Carbon vacancies: maximum shift of a host atom and outward shift of the neighbours

This table holds calculated maximum shift of a host atom and outward shift of the neighbours for 17 carbon vacancies. The method is PET-MAD-S 1.6, the program UPET.

| crystal | crystal structure | defect | max. shift of a host atom (Å) | mean outward shift of neighbours (Å) |
|---|---|---|---|---|
| Si5C3 | P3m1 | C vacancy (site 2 of 3), cell of 31 atoms | 1.17 | −0.27 |
| Ta3Nb2C5 | C2/m | C vacancy (site 2 of 3), cell of 29 atoms | 0.10 | 0.06 |
| Zr3MoC4 | R-3m | C vacancy (next to 6 Zr), cell of 31 atoms | 0.19 | 0.09 |
| Zr2Hf2C3 | R3m | C vacancy (site 3 of 3), cell of 27 atoms | 0.20 | 0.09 |
| Zr2Al4C5 | R-3m | C vacancy (next to 3 Al and 3 Zr), cell of 32 atoms | 0.12 | 0.11 |
| Zr4CN | Cmmm | C vacancy, cell of 23 atoms | 0.05 | 0.04 |
| Zr2CS | P6_3/mmc | C vacancy, cell of 31 atoms | 0.08 | 0.08 |
| SiGeC | Imm2 | C vacancy (next to 2 Ge and 2 Si), cell of 29 atoms | 0.24 | −0.13 |
| MoSiC2 | R3m | C vacancy (4-fold site), cell of 27 atoms | 0.58 | 0.02 |
| Si5C | I-4m2 | C vacancy, cell of 29 atoms | 0.32 | 0.06 |
| TiTaC | P3m1 | C vacancy, cell of 26 atoms | 0.09 | 0.05 |
| Hf2TaC3 | P-3m1 | C vacancy (next to 6 Hf), cell of 23 atoms | 0.07 | 0.07 |
| WMoC | P2_12_12 | C vacancy (next to 4 Mo and 2 W), cell of 23 atoms | 0.05 | −0.04 |
| HfTaNbC3 | Imm2 | C vacancy (site 2 of 3), cell of 29 atoms | 0.10 | 0.07 |
| TaC | P3m1 | C vacancy (site 1 of 5), cell of 29 atoms | 0.17 | −0.16 |
| TiC | rock salt | C vacancy, cell of 31 atoms | 0.12 | 0.12 |
| Si7C | Amm2 | C vacancy, cell of 31 atoms | 0.45 | 0.15 |

The 5 crystals that contain silicon have a mean maximum shift of a host atom of 0.55 Å, the others one of 0.11 Å. No clear link between maximum shift of a host atom and outward shift of the neighbours appears in these data.